The following table gives calculated values for the distance to the site's neighbours and change in volume per atom of 11 point defects in crystals that contain aluminium. All values come from CHGNet 0.3.0 calculations performed in the chgnet package.

| crystal | crystal structure | defect | mean distance to neighbours (Å) | change in volume (%) |
|---|---|---|---|---|
| Nb2AlC | P6_3/mmc | 12.5% Ga | 3.00 | -0.097 |
| TiNbAl6 | Cmmm | 4.17% Sn | 2.94 | 1.869 |
| Al6NiRu | P-6m2 | Ag-doped, cell of 32 atoms | 2.74 | 1.380 |
| Al4Ni3 | C2/m | 8.33% Pd | 2.71 | 1.706 |
| AlRu | CsCl type | 12.5% Sb | 2.66 | 3.274 |
| Al2CdSe4 | I4_1/amd | Ag-doped, cell of 28 atoms | 2.63 | -0.258 |
| Al2In3AsP4 | Cm | Cd-doped, cell of 30 atoms | 2.58 | 0.027 |
| Al2InN3 | P3m1 | 25% Pb | 2.27 | 10.451 |
| ZnAl2O4 | spinel | 12.5% Se | 2.23 | 2.465 |
| Ga3AlN4 | Pm | 25% C | 1.97 | 4.125 |
| YAl2InN4 | P3m1 | Si-doped, +3% biaxial strain in the (0001) plane, cell of 32 atoms | 1.85 | -0.557 |

The extremes of the distance to the site's neighbours in this set are Nb2AlC with 12.5% Ga, at 3.00 Å, and Si-doped YAl2InN4, at 1.85 Å, the former being the largest and the latter the smallest. In these data the distance to the site's neighbours shows no consistent dependence on the change in volume per atom. A mean distance to the site's neighbours of 2.03 Å is found for the 3 entries that contain nitrogen, against 2.69 Å for the rest of the table.